**Calculated distance to the site's neighbours and change in volume per atom of point defects in crystals that contain rhodium**

This table holds calculated values of the distance to the site's neighbours and change in volume per atom for 7 point defects in crystals that contain rhodium. All calculations used LDA and were run in VASP 6.6.1.

| crystal | crystal structure | defect | mean distance to neighbours (Å) | change in volume (%) |
|---|---|---|---|---|
| Al3Rh2Ir | Cmmm | Cd-doped, cell of 24 atoms | 2.66 | 1.880 |
| Al8Co3Ni4Rh | P4/mmm | 6.25% Cd | 2.71 | 1.647 |
| Li4HgRh2Si | R3m | Ga-doped, cell of 32 atoms | 2.54 | 0.859 |
| Ca3Rh4Sn13 | Pm-3n | Pb-doped, cell of 40 atoms | 3.33 | 0.197 |
| AlRh3 | P6_3/mmc | Ga-doped, cell of 24 atoms | 2.66 | 0.069 |
| Pt3Rh | Cu3Au type | 16.7% Pd | 2.73 | −0.634 |
| Cu2RhMo | P-6m2 | 11.1% Mn | 2.60 | −0.935 |

Of all entries, Cd-doped Al3Rh2Ir has the largest change in volume per atom (1.880 %), while Cu2RhMo with 11.1% Mn has the smallest (−0.935 %). In this table, the distance to the site's neighbours and the change in volume per atom show no clear relation. Splitting the table helps here: 3 crystals contain aluminium, with a mean change in volume per atom of 1.199 %, while the other crystals average −0.128 %. Although the distance to the site's neighbours of Al8Co3Ni4Rh with 6.25% Cd (2.71 Å) is close to that of Pt3Rh with 16.7% Pd (2.73 Å), their change in volume per atom differs clearly, 1.647 % for Al8Co3Ni4Rh with 6.25% Cd and −0.634 % for Pt3Rh with 16.7% Pd.